The workflow computed electron affinity, minimum direct gap and mean nearest-neighbour distance for 15 films with (110) faces that contain chlorine. It used PBE as the method and GPAW as the program. The results are collected in the following table.

| crystal | crystal structure | film | electron affinity (eV) | minimum direct gap (eV) | mean nearest-neighbour distance (Å) |
|---|---|---|---|---|---|
| CaCl2(110) | fluorite | 9.4 Å | 1.854 | 4.561 | 2.763 |
| CsKSnCl6(110) | F-43m | 7.4 Å | 4.384 | 2.795 | 2.681 |
| Li5I3Cl2(110) | – | 11 Å, Cl at the surface | 1.815 | 2.930 | 2.667 |
| CuCl(110) | zinc blende | 3.8 Å | 3.350 | 1.395 | 2.251 |
| RbNaICl(110) | P4mm | 6.5 Å | 1.856 | 4.064 | 2.920 |
| NaCl(110) | rock salt | 4.0 Å | 2.047 | 4.505 | 2.650 |
| KNa2Cl3(110) | – | 8 Å, Na at the surface | 2.627 | 3.423 | 3.091 |
| NaAgCl2(110) | – | 8 Å, Ag at the surface | 4.370 | 2.471 | 2.682 |
| KCl(110) | – | 9 Å, K at the surface | 1.500 | 4.336 | 3.079 |
| Rb2KCl3(110) | – | 8 Å, Rb at the surface | 1.171 | 4.118 | 3.309 |
| CsKCl2(110) | – | 9 Å, Cs at the surface | 0.986 | 3.998 | 3.167 |
| CsTlBrCl(110) | P4mm | 13.7 Å | 1.871 | 3.292 | 3.136 |
| LiCl(110) | rock salt | 9.1 Å | 1.643 | 5.015 | 2.456 |
| KNaCl2(110) | – | 9 Å, Na at the surface | 2.302 | 4.040 | 2.866 |
| Cs2PbCl6(110) | Fm-3m | 15.3 Å | 5.818 | 1.461 | 2.819 |

- Of all crystals in the table, LiCl(110) has the largest minimum direct gap, with 5.015 eV. CuCl(110) has the smallest, with 1.395 eV.
- In this table, a larger minimum direct gap tends to go with a smaller electron affinity. The tendency has exceptions.
- Compare CaCl2(110) with CsKCl2(110). The minimum direct gap is 4.561 eV for CaCl2(110) and 3.998 eV for CsKCl2(110), so it is larger for CaCl2(110). The electron affinity is 1.854 eV for CaCl2(110) and 0.986 eV for CsKCl2(110), which is larger for CaCl2(110).